**Electron affinity, band gap and ionisation energy of films with (10-10) faces**

For 11 films with (10-10) faces, the electron affinity, band gap and ionisation energy were calculated with HSE06@PBE in GPAW 26.7.0 and are given in the table. All calculations use structures relaxed earlier with r2SCAN.

```
crystal	crystal structure	film	electron affinity (eV)	band gap (eV)	ionisation energy (eV)
Pb6Te5Se(10-10)	P-3m1	3.9 Å	3.9	0.908	4.8
Ga6SbAs5(10-10)	P31m	18.2 Å	3.8	1.316	5.1
BP(10-10)	wurtzite	11.0 Å	4.1	1.327	5.4
Ga2InP3(10-10)	P6_3mc	6.8 Å	3.6	1.976	5.5
SiC(10-10)	P6_3mc	8.0 Å, H-capped	1.8	3.775	5.6
CdSe(10-10)	wurtzite	3.7 Å	3.6	2.525	6.2
MgTe(10-10)	wurtzite	11.9 Å	3.0	3.243	6.3
KAgBr2(10-10)	P-3m1	3.7 Å	2.7	3.593	6.3
AlN(10-10)	wurtzite	8.1 Å	2.7	3.844	6.5
CsICl2(10-10)	R-3m	3.6 Å	3.3	4.036	7.4
SiO2(10-10)	R32	4.6 Å	2.8	5.678	8.4
```

Crystals with a larger band gap mostly have a smaller electron affinity. An exception: CsICl2(10-10), with band gap 4.036 eV, has an electron affinity of 3.3 eV, while KAgBr2(10-10), with band gap 3.593 eV, has 2.7 eV. So CsICl2(10-10) has the larger band gap, but its electron affinity is larger. The trend fails for SiO2(10-10) and SiC(10-10) as well: although SiO2(10-10) has the larger band gap of the two (5.678 eV, compared with 3.775 eV for SiC(10-10)), its electron affinity of 2.8 eV is larger than the 1.8 eV of SiC(10-10). Of all entries, BP(10-10) has the largest electron affinity, at 4.1 eV, and SiC(10-10) the smallest, at 1.8 eV.